### Work function and density of states near the Fermi level for a set of films that contain carbon

Calculated with PBE in Quantum ESPRESSO, the work function and density of states near the Fermi level of 10 films that contain carbon are collected in the table below.

| crystal | crystal structure | film | work function (eV) | DOS within 0.2 eV of the Fermi level (states/eV per atom) |
|---|---|---|---|---|
| ZrTiCS(11-20) | R3m | 6.7 Å | 3.452 | 0.6 |
| TaVC(11-20) | P3m1 | 6.1 Å | 3.584 | 1.0 |
| Ti2SnC(11-20) | P6_3/mmc | 7.9 Å | 3.704 | 0.6 |
| TiVC2(10-10) | R-3m | 3.5 Å | 3.793 | 0.4 |
| WMoC(010) | P2_12_12 | 5.2 Å | 3.819 | 0.7 |
| Zr2CN(10-10) | R-3m | 4.7 Å | 4.087 | 0.6 |
| TaNbC2(10-10) | R-3m | 5.5 Å | 4.156 | 0.4 |
| TiMoC2(10-10) | R-3m | 5.3 Å | 4.175 | 0.5 |
| HfTa2C3(001) | Immm | 19.2 Å | 4.201 | 0.3 |
| Si5C(11-20) | P3m1 | 7.2 Å | 4.869 | 0.2 |

Of all entries, Si5C(11-20) has the largest work function at 4.869 eV, while ZrTiCS(11-20) has the smallest at 3.452 eV. Crystals with a larger work function mostly have a lower density of states near the Fermi level, though not in every case. One exception: WMoC(010) has the larger work function (3.819 eV against 3.452 eV for ZrTiCS(11-20)), yet its density of states near the Fermi level (0.7 states/eV per atom) is higher than that of ZrTiCS(11-20) (0.6 states/eV per atom).